The following table gives the maximum zone-centre phonon frequency without LO shift, minimum optical phonon frequency and formation energy of 16 crystals of space group I-42m. The values are results of MACE-MPA-0 calculations carried out in MACE.

| crystal | max. phonon at Γ, no LO shift (cm⁻¹) | min. optical phonon at Γ (cm⁻¹) | formation energy (eV/atom) |
|---|---|---|---|
| MgHfAl2O6 | 888 | -298.62 | -3.00 |
| YScAl2O6 | 795 | -249.19 | -3.32 |
| LuYAl2O6 | 788 | -195.97 | -3.42 |
| CaHf2PbO6 | 776 | -121.29 | -3.12 |
| BaSrHf2O6 | 769 | -40.52 | -3.53 |
| LaLuSc2O6 | 760 | -217.17 | -3.55 |
| KYSn2O6 | 703 | -171.95 | -2.19 |
| KLaSn2O6 | 697 | -111.40 | -2.24 |
| CaSn2PbO6 | 689 | -135.03 | -1.94 |
| SrCaNb2O6 | 656 | -107.70 | -2.89 |
| SrLaZr2O6 | 600 | -102.37 | -3.37 |
| BaCaRu2O6 | 581 | -103.03 | -1.87 |
| KLaRu2O6 | 578 | -75.79 | -1.82 |
| BaRu2PbO6 | 539 | -59.08 | -1.46 |
| Cu3BiO4 | 463 | -83.23 | -0.76 |
| NiSi3P4 | 393 | 111.58 | -0.27 |

Of the crystals in the table, NiSi3P4 has the highest formation energy, at -0.27 eV/atom, and LaLuSc2O6 the lowest, at -3.55 eV/atom. Sorting the table by maximum zone-centre phonon frequency without LO shift shows the formation energy decreasing for the most part.

A departure from this is found for MgHfAl2O6 and LaLuSc2O6. Although the maximum zone-centre phonon frequency without LO shift of MgHfAl2O6 is higher (888 cm⁻¹ versus 760 cm⁻¹), its formation energy is higher (-3.00 eV/atom versus -3.55 eV/atom). Dividing the table by whether the crystals contain strontium gives a mean formation energy of -3.26 eV/atom for the 3 that do and -2.23 eV/atom for those that do not. Where the table gives a negative phonon frequency, this is taken to be an imaginary one, signifying that the structure cannot be regarded as stable in this form.